## Band gap, effective electron mass, density and mean nearest-neighbour distance for crystals that contain caesium

Calculated values of band gap, effective electron mass, density and mean nearest-neighbour distance for 7 crystals that contain caesium follow. Method: revTPSS. Program: VASP.

| crystal | band gap (eV) | electron mass (mₑ) | density (g/cm³) | mean nearest-neighbour distance (Å) |
|---|---|---|---|---|
| CsMgBi (P4/nmm) | 0.666 | 0.09 | 5.2 | 3.31 |
| CsAuBr3 (I4/mmm) | 0.592 | 0.18 | 5.4 | 2.77 |
| CsRbPtI6 (F-43m) | 0.678 | 0.40 | 5.2 | 2.99 |
| Cs2TaNbO6 (Fm-3m) | 1.609 | 0.40 | 7.5 | 2.23 |
| CsLuS2 (R-3m) | 1.817 | 0.40 | 6.1 | 2.83 |
| Cs2CdSe2O6 (R-3m) | 3.923 | 0.64 | 5.0 | 2.05 |
| Cs3NbO8 (I-42m) | 2.859 | 2.26 | 4.4 | 1.93 |

Crystals with a larger effective electron mass mostly have a larger band gap. The tendency fails for CsAuBr3 compared with CsMgBi: effective electron mass 0.18 mₑ against 0.09 mₑ, yet band gap 0.592 eV against 0.666 eV, so its band gap is smaller despite its larger effective electron mass. The band gap ranges from 0.592 eV for CsAuBr3 to 3.923 eV for Cs2CdSe2O6. Mean band gap: 2.797 eV for the 3 crystals that contain oxygen, 0.938 eV for the rest.